# Calculated maximum atomic spin moment and gap between filled and empty levels for nitrogen-doped crystals

This page lists the maximum atomic spin moment and gap between filled and empty levels of 15 nitrogen-doped crystals. I calculated all values with PBE in SIESTA. The crystal structures were relaxed with PBEsol before these calculations.

| crystal | crystal structure | defect | max. spin moment of an atom (μB) | gap between filled and empty levels (eV) |
|---|---|---|---|---|
| MgZnO2 | P3m1 | N-doped, cell of 36 atoms | 0.68 | 0.000 |
| Ba2ZrTiO6 | P4mm | N-doped, cell of 40 atoms | 0.72 | 0.000 |
| MgTiO3 | C2/m | N-doped, cell of 30 atoms | 0.67 | 0.863 |
| Al2O3 | R-3c | N-doped, cell of 40 atoms | 0.65 | 1.065 |
| Mg3GaInO6 | R3m | N-doped, cell of 33 atoms | 0.74 | 0.386 |
| Zn4SiGeO8 | P3m1 | N-doped, cell of 28 atoms | 0.44 | 0.000 |
| InCuO2 | R-3m | N-doped, cell of 28 atoms | 0.19 | 0.000 |
| Li7BiO6 | R3 | N-doped, cell of 28 atoms | 0.84 | 0.792 |
| Ca2GeO4 | P2_1/c | N-doped, cell of 28 atoms | 0.73 | 0.629 |
| NaHO | P2_1/m | N-doped, cell of 24 atoms | 0.79 | 0.535 |
| HfGeO4 | I4_1/a | N-doped, cell of 24 atoms | 0.76 | 0.958 |
| MgS | P6_3mc | N-doped, cell of 48 atoms | 0.54 | 0.097 |
| ZnO | wurtzite | N-doped, cell of 36 atoms | 0.34 | 0.000 |
| AlGaO3 | R3 | N-doped, cell of 40 atoms | 0.63 | 1.108 |
| Si2CO6 | C2 | N-doped, cell of 54 atoms | 0.28 | 1.056 |

Gap between filled and empty levels does not follow maximum atomic spin moment in any obvious way in these data. I would not tell N-doped Ba2ZrTiO6 and N-doped Ca2GeO4 apart by maximum atomic spin moment (0.72 μB and 0.73 μB), but their gap between filled and empty levels values, 0.000 eV and 0.629 eV, differ clearly.